# Work function and surface energy of selected films with (100) faces that contain copper

Below are 14 films with (100) faces that contain copper with their work function and surface energy. The values come from PBE calculations in CP2K.

| crystal | crystal structure | film | work function (eV) | surface energy (J/m²) |
|---|---|---|---|---|
| BaNiCuAs2(100) | I-4m2 | 6.3 Å | 3.579 | 0.74 |
| TiAl2Cu(100) | Imm2 | 6.8 Å | 3.818 | 1.46 |
| TiAl4Cu(100) | P4/nmm | 8.1 Å | 3.824 | 0.62 |
| AlCuAg(100) | I4mm | 14.2 Å | 4.089 | 1.23 |
| Al4CuRu(100) | I422 | 12.0 Å | 4.181 | 1.62 |
| CaCu2Si2(100) | I4/mmm | 8.1 Å | 4.193 | 1.21 |
| AlCu(100) | C2/m | 6.0 Å | 4.253 | 1.34 |
| Al6CuPt2(100) | I4/mmm | 8.3 Å | 4.394 | 1.35 |
| AlNiCu(100) | I4mm | 7.4 Å | 4.463 | 1.87 |
| Al4Cu3(100) | C2/m | 13.0 Å | 4.469 | 1.04 |
| NiCuAgSn(100) | Pmn2_1 | 6.7 Å | 4.587 | 0.85 |
| NiCu2Sn(100) | Ama2 | 6.5 Å | 4.665 | 0.95 |
| CoNiCuMo(100) | I-4m2 | 7.2 Å | 4.679 | 2.40 |
| Cu5Pt(100) | C2/m | 12.9 Å | 5.013 | 1.32 |

The highest surface energy belongs to CoNiCuMo(100) (2.40 J/m²) and the lowest to TiAl4Cu(100) (0.62 J/m²). Across this table, the surface energy gives no clear guide to the work function.